## Maximum atomic spin moment and volume per atom across crystals that contain cobalt

Below you'll find maximum atomic spin moment and volume per atom for 8 crystals that contain cobalt. These are calculated values. I used the unnamed code with PBE.

```
crystal              max. spin moment of an atom (μB)  volume per atom (Å³)
Cs3CoF6 (Fm-3m)                                   3.0                 22.00
TaAl2Co3 (Pmma)                                   0.7                 12.79
CoRu (R-3m)                                       1.4                 12.49
FeCo6Pt7 (P4/mmm)                                 3.0                 13.61
In4Co5NiAgPd (Pmm2)                               1.4                 17.11
Co5Pd3Si2Ge2 (Pmm2)                               0.7                 12.63
Co3RuSiGe (Pm)                                    0.6                 11.84
Nb3AlCo8 (R3m)                                    0.3                 12.48
```

Crystals with a larger volume per atom mostly have a larger maximum atomic spin moment as well. It's a tendency, not a rule. The trend breaks for TaAl2Co3 and CoRu. Their volumes per atom are 12.79 Å³ and 12.49 Å³, their maximum atomic spin moments 0.7 μB and 1.4 μB. So TaAl2Co3 has the larger volume per atom but a smaller maximum atomic spin moment. The volume per atom is almost equal for CoRu (12.49 Å³) and Nb3AlCo8 (12.48 Å³). The maximum atomic spin moment is not. It is 1.4 μB for CoRu and 0.3 μB for Nb3AlCo8. The volume per atom ranges from 11.84 Å³ for Co3RuSiGe to 22.00 Å³ for Cs3CoF6.